Using UPET and PET-OMAD-S, the elastic constant C11, mean nearest-neighbour distance and elastic constant C12 were calculated for 17 crystals of space group I-42d, as listed in the table below. The mean atomic mass in the table is not a calculated result. It follows directly from the formula.

| crystal | mean atomic mass (u) | C11 (GPa) | mean nearest-neighbour distance (Å) | C12 (GPa) |
|---|---|---|---|---|
| NaPN2 | 20 | 300.5 | 1.8356 | 37.2 |
| TiAlN2 | 26 | 260.2 | 1.9244 | 164.1 |
| MgCdO2 | 42 | 134.2 | 2.0320 | 102.6 |
| LiBS2 | 20 | 138.7 | 2.0488 | 32.6 |
| SiS2 | 31 | 49.5 | 2.1410 | -5.2 |
| GaCuS2 | 49 | 110.2 | 2.2744 | 69.4 |
| ZnGeP2 | 50 | 122.7 | 2.3361 | 60.4 |
| SiSnP2 | 52 | 106.4 | 2.3838 | 66.6 |
| ZnSiAs2 | 61 | 111.1 | 2.3874 | 50.9 |
| GaCuSe2 | 73 | 88.8 | 2.3945 | 56.2 |
| KGaS2 | 43 | 75.8 | 2.4890 | 27.3 |
| CdGeAs2 | 84 | 84.1 | 2.4930 | 48.3 |
| NaInS2 | 50 | 55.2 | 2.5390 | 28.0 |
| GaCuTe2 | 97 | 71.3 | 2.5726 | 44.4 |
| Y2CdS4 | 60 | 71.3 | 2.6039 | 8.5 |
| MgSnAs2 | 73 | 65.9 | 2.6164 | 40.1 |
| RbInS2 | 66 | 61.8 | 2.6654 | 25.2 |

The elastic constant C11 ranges from 49.5 GPa for SiS2 up to 300.5 GPa for NaPN2. Crystals with a larger mean nearest-neighbour distance mostly have a lower elastic constant C11. CdGeAs2 does not fit this tendency. Its mean nearest-neighbour distance is larger than that of SiS2 (2.4930 Å against 2.1410 Å), yet its elastic constant C11 is higher (84.1 GPa against 49.5 GPa).